Below are 13 crystals that contain germanium. Their minimum direct gaps come from calculations with AM05 in SIESTA. The structures used here come from an earlier relaxation with PBEsol. The mean atomic mass follows from the formula alone. It is not a result of the calculations.

\begin{tabular}{lrrr}
\hline
crystal & structure & minimum direct gap (eV) & mean atomic mass (u) \\
\hline
SiGeO4 & P2 & 4.1 & 27.5 \\
Ge3N4 & Fd-3m & 2.1 & 39.1 \\
Si2GeN4 & P2\_1/m & 3.9 & 26.4 \\
SiGe3Sn2N8 & C2/m & 0.9 & 42.5 \\
SiGeP2O & Cc & 1.3 & 35.7 \\
GeSiC2 & R3m & 2.0 & 31.2 \\
MnGeO3 & R-3 & 1.2 & 35.1 \\
GeSn4Te4Se & R3m & 0.2 & 113.7 \\
Mg2SiGeO6 & Cc & 3.4 & 24.5 \\
MgGeN2 & Pna2\_1 & 2.8 & 31.2 \\
SiGeO4 & P-42\_1m & 2.6 & 27.5 \\
GeSnO4 & P-42\_1m & 0.7 & 42.6 \\
Si7Ge5 & Pmm2 & 0.5 & 46.6 \\
\hline
\end{tabular}

The minimum direct gap and the mean atomic mass tend to move in opposite directions. A crystal with a larger minimum direct gap usually has a lower mean atomic mass. SiGeO4 (P2) does not fit the trend when compared with Mg2SiGeO6. It has the larger minimum direct gap of the two (4.1 eV and 3.4 eV). However, its mean atomic mass is higher (27.5 u and 24.5 u). One more exception is Ge3N4 compared with MnGeO3. Its minimum direct gap is larger, 2.1 eV against 1.2 eV. Its mean atomic mass is higher, 39.1 u against 35.1 u.